**The density of states near the Fermi level and outward shift of the neighbours of point defects in crystals that contain barium**

We calculate the density of states near the Fermi level and outward shift of the neighbours of 13 point defects in crystals that contain barium with PBE in VASP 6.6.1, and the following table reports the results.

| crystal | crystal structure | defect | DOS within 0.4 eV of the Fermi level (states/eV per atom) | mean outward shift of neighbours (Å) |
|---|---|---|---|---|
| BaHfCCl | R3m | Cl-on-C antisite, cell of 28 atoms | 0.379 | 0.4 |
| Ba3N | P6_3/mcm | Ba vacancy, cell of 23 atoms | 0.825 | 0.3 |
| BaPtP | P2_13 | Pt-on-P antisite, cell of 24 atoms | 0.390 | 0.3 |
| Ba3Ti2TaO9 | P4/mmm | O vacancy (site 2 of 4), cell of 29 atoms | 0.327 | 0.2 |
| Ba2YTi3O8 | P4/mmm | Ti vacancy (5-fold site), cell of 27 atoms | 0.277 | 0.2 |
| Ba2LaCu3O7 | Pmmm | O vacancy (site 4 of 4), cell of 25 atoms | 0.297 | 0.1 |
| CsBaSb4 | Pm | Cs-on-Ba antisite, cell of 36 atoms | 0.396 | 0.1 |
| BaTaAl4Au4 | P4mm | Au-on-Al antisite (site 2 of 3), cell of 30 atoms | 0.497 | 0.1 |
| Ba2LaTaCu2O8 | P4/mmm | Ba vacancy, cell of 27 atoms | 0.417 | 0.0 |
| Ba2TiNbO6 | P4/mmm | Ba vacancy, cell of 29 atoms | 0.117 | 0.0 |
| Ba5Al5Pb | P-6m2 | Al vacancy (4-fold site), cell of 32 atoms | 0.504 | -0.1 |
| Ba6NaSc | P-6m2 | Sc-on-Ba antisite (site 2 of 2), cell of 24 atoms | 1.918 | -0.2 |
| BaSrAl7Ge | P4mm | Al vacancy (site 4 of 5), cell of 29 atoms | 0.364 | -0.2 |

The data reveal no systematic link between the outward shift of the neighbours and the density of states near the Fermi level. The Sc-on-Ba antisite in Ba6NaSc shows the highest density of states near the Fermi level in the table (1.918 states/eV per atom), while the Ba vacancy in Ba2TiNbO6 shows the lowest (0.117 states/eV per atom).